All 10 crystals with the rock-salt structure in the table were run with PBE in the unnamed code, and the columns give band gap and shortest interatomic distance.

```
crystal  band gap (eV)  shortest distance (Å)
NbN                0.0                   2.21
SnC                0.0                   2.40
NaI                3.6                   3.26
YN                 0.2                   2.45
AgBr               0.7                   2.92
PdGe               0.0                   2.61
VN                 0.0                   2.06
TaC                0.0                   2.24
PbS                0.5                   3.00
TaN                0.0                   2.21
```

By and large, the band gap is larger for crystals whose shortest interatomic distance is larger. Compare PdGe with YN: PdGe has the larger shortest interatomic distance, 2.61 Å against 2.45 Å, while its band gap of 0.0 eV is smaller than the 0.2 eV of YN. If you take the 4 crystals that contain nitrogen, their shortest interatomic distance averages 2.23 Å, while the rest come to 2.74 Å. Of all entries, NaI shows the largest shortest interatomic distance, 3.26 Å, and VN the smallest, 2.06 Å.